Results for crystals that contain yttrium: longitudinal speed of sound, bulk modulus, elastic constant C33 and minimum optical phonon frequency

Below are 18 crystals that contain yttrium with their longitudinal speed of sound, bulk modulus, elastic constant C33 and minimum optical phonon frequency. All values were calculated with PET-OMat-S in UPET 0.3.1.

| crystal | structure | longitudinal speed of sound (km/s) | bulk modulus (GPa) | C33 (GPa) | min. optical phonon at Γ (cm⁻¹) |
|---|---|---|---|---|---|
| Y3Sc2InN6 | P3m1 | 7.268 | 164.44 | 325.0 | 69.02 |
| CaYFe2O5 | P4/mmm | 6.262 | 121.89 | 140.2 | −134.46 |
| Y2Sc4AlN7 | R3m | 8.518 | 183.11 | 390.5 | 75.77 |
| CeY | R-3m | 3.196 | 32.86 | 71.9 | 55.98 |
| LiY2ZnIn2 | P-6m2 | 4.007 | 52.37 | 62.3 | −52.71 |
| YScIn2N4 | I-4m2 | 6.550 | 160.35 | 276.5 | 128.66 |
| Y2CN | R-3m | 6.498 | 130.79 | 235.0 | 137.39 |
| Y4ScAs5 | I4/m | 5.067 | 74.00 | 172.1 | 97.74 |
| Y2ScGaN4 | R-3m | 6.636 | 168.13 | 334.6 | 60.71 |
| GdYPt2Pb2 | R3m | 2.965 | 79.48 | 93.8 | 40.81 |
| YNbCS | R3m | 6.480 | 139.28 | 234.6 | 153.93 |
| YCoIrSi2 | I-4m2 | 5.832 | 158.13 | 265.8 | 138.88 |
| Y3Ag4 | R-3 | 3.643 | 65.44 | 100.2 | 36.12 |
| YScN2 | P4/mmm | 8.228 | 170.09 | 340.5 | −116.45 |
| YAl3Ag2 | P6/mmm | 4.991 | 86.54 | 157.8 | 67.48 |
| YIn3C3 | P6_3/mmc | 5.426 | 105.67 | 159.3 | 44.51 |
| Y2GaAg | P4/mmm | 3.903 | 63.34 | 82.2 | 89.85 |
| LaY | R-3m | 3.245 | 29.91 | 61.9 | 60.33 |

There is a general tendency for the bulk modulus to be higher where the elastic constant C33 is higher. There are exceptions, such as Y4ScAs5 compared with CaYFe2O5. The elastic constant C33 is higher for Y4ScAs5, at 172.1 GPa rather than 140.2 GPa, and yet the bulk modulus is lower, at 74.00 GPa rather than 121.89 GPa. The bulk modulus is highest for Y2Sc4AlN7, at 183.11 GPa, and lowest for LaY, at 29.91 GPa. Where the table lists a phonon frequency below zero, the mode is in fact imaginary, so the structure would not be stable in this form.